We calculated the density, formation energy and volume per atom of 11 crystals of four elements with PET-OMat-S, using UPET, and collected the results in the table below. The mean atomic mass in the table comes straight from the formula, not from the calculations.

<table>
<tr><th>crystal</th><th>structure</th><th>density (g/cm³)</th><th>mean atomic mass (u)</th><th>formation energy (eV/atom)</th><th>volume per atom (Å³)</th></tr>
<tr><td>Zr2Hf2TiN5</td><td>Immm</td><td>9.5</td><td>66</td><td>-1.7839</td><td>11.5</td></tr>
<tr><td>Zr2HfTiN4</td><td>Cm</td><td>8.4</td><td>58</td><td>-1.7805</td><td>11.5</td></tr>
<tr><td>ZrHf2CN2</td><td>Pm</td><td>11.1</td><td>81</td><td>-1.5814</td><td>12.1</td></tr>
<tr><td>Zr2NiRuSi2</td><td>R-3m</td><td>6.3</td><td>66</td><td>-0.3493</td><td>17.6</td></tr>
<tr><td>TiNi6SiGe5</td><td>P-6m2</td><td>7.7</td><td>61</td><td>-0.3588</td><td>13.1</td></tr>
<tr><td>Ta3Nb3CN5</td><td>P4mm</td><td>11.4</td><td>75</td><td>-0.9179</td><td>11.0</td></tr>
<tr><td>Ga3Pt3BC</td><td>Amm2</td><td>10.8</td><td>102</td><td>0.3341</td><td>15.6</td></tr>
<tr><td>Mg3HgGe2Se8</td><td>C2</td><td>4.6</td><td>75</td><td>-0.6513</td><td>27.3</td></tr>
<tr><td>InNiCuAg</td><td>F-43m</td><td>9.3</td><td>86</td><td>0.0654</td><td>15.4</td></tr>
<tr><td>Ni4CuPdSn2</td><td>R-3m</td><td>9.7</td><td>80</td><td>-0.1859</td><td>13.7</td></tr>
<tr><td>Ca3MnReSe7</td><td>I4mm</td><td>4.9</td><td>76</td><td>-0.8340</td><td>25.7</td></tr>
</table>

Crystals with a larger volume per atom tend to have a lower density, though not in every case. One exception is Ga3Pt3BC compared with Zr2HfTiN4: Ga3Pt3BC has the larger volume per atom of the two (15.6 Å³ against 11.5 Å³), yet its density is higher (10.8 g/cm³ against 8.4 g/cm³). Ga3Pt3BC has the larger volume per atom but still the higher density, since its atoms weigh 102 u on average, compared with 58 u in Zr2HfTiN4. InNiCuAg is another exception: its volume per atom is larger than that of TiNi6SiGe5 (15.4 Å³ against 13.1 Å³), yet its density is higher (9.3 g/cm³ against 7.7 g/cm³). Why is InNiCuAg denser than TiNi6SiGe5 when it has more volume per atom? Its atoms are heavier on average (86 u against 61 u), and that is enough to outweigh the extra volume. Looking at the volume per atom, Mg3HgGe2Se8 comes out on top with 27.3 Å³, and Ta3Nb3CN5 comes last with 11.0 Å³. The mean volume per atom is 11.5 Å³ for the group of 4 crystals that contain nitrogen, against 18.3 Å³ outside that group.